**Crystals of three elements compared by formation energy and volume per atom**

This table contains calculated values of formation energy and volume per atom for 11 crystals of three elements. All calculations were done in VASP 6.6.1 using MS-B86bl.

```
crystal	structure	formation energy (eV/atom)	volume per atom (Å³)
Ga3InAs4	Pm-3m	0.02	20.3
Tl4Bi3Sb	I4/mmm	0.02	30.5
Pd3RuSi8	Pm-3m	-0.24	15.5
MgAuAs	P6_3mc	-0.40	19.3
NbNiGe	P6_3mc	-0.48	14.3
AlInSe2	Pmmn	-0.52	25.4
TiTaSi2	Pmc2_1	-0.56	15.0
CaSiAs2	I-42d	-0.58	24.9
SrAuAs	P6_3/mmc	-0.98	25.2
TiSn3O8	Immm	-1.88	12.0
Ba3SeS2	P-3m1	-2.16	35.0
```

No clear relation between the volume per atom and the formation energy can be seen in this table. Ba3SeS2 has the largest volume per atom (35.0 Å³) and TiSn3O8 the smallest (12.0 Å³).